For 13 crystals of two elements, the table gives density and elastic constant C12. The values come from rev-vdW-DF2 calculations that I run in VASP.

```
crystal   structure  density (g/cm³)  C12 (GPa)
HS         P4_12_12             1.76          9
SiS2       P4_2/nmc             2.46         -7
SI2          rutile             4.28         14
SnS2           R-3m             4.39         29
SeI2         rutile             4.52         12
ZnO        P4_2/mnm             5.32         99
TiN       rock salt             5.43        124
CdTe       wurtzite             5.63         32
CdO        wurtzite             6.39         97
TiZn3    Cu3Au type             6.85         91
RuSi      CsCl type             8.54        134
PtSe2     CdI2 type             9.49         59
AlIr      CsCl type            13.40        201
```

On the whole, the elastic constant C12 rises with the density: where the density is higher, the elastic constant C12 tends to be higher too. PtSe2 and TiN go against this: PtSe2 has the higher density (9.49 g/cm³ against 5.43 g/cm³), yet its elastic constant C12 is lower, 59 GPa against 124 GPa. SiS2 has the lowest elastic constant C12, -7 GPa, and AlIr the highest, 201 GPa. Averaged over the crystals that contain sulfur, 4 in all, the elastic constant C12 is 11 GPa. For the rest it is 94 GPa.